Listed below are 10 crystals that contain ruthenium with their density of states near the Fermi level and volume per atom. All values were calculated with PBEsol, using Quantum ESPRESSO.

| crystal | structure | DOS within 0.2 eV of the Fermi level (states/eV per atom) | volume per atom (Å³) |
|---|---|---|---|
| LaRu2 | cubic Laves | 1.365 | 18.32 |
| LaRu2P2 | I4/mmm | 0.490 | 17.05 |
| TiPtRuW | P4mm | 0.798 | 15.06 |
| Pt3Ru5 | P-6m2 | 1.093 | 13.97 |
| PtRu2 | C2/m | 0.937 | 13.86 |
| CoRuSi4 | P4/mmm | 0.410 | 13.54 |
| IrRu3 | Pmm2 | 0.787 | 13.48 |
| Al3PtRu2 | P4/mmm | 0.477 | 13.44 |
| Co2Rh2Ru | I4/mmm | 1.136 | 12.37 |
| Co5RuW2 | Amm2 | 0.868 | 11.62 |

The volume per atom ranges from 11.62 Å³ for Co5RuW2 to 18.32 Å³ for LaRu2. There is no clear relation between the volume per atom and the density of states near the Fermi level in this table. Among the crystals, the 3 that contain cobalt average 12.51 Å³ in volume per atom. The others average 15.03 Å³.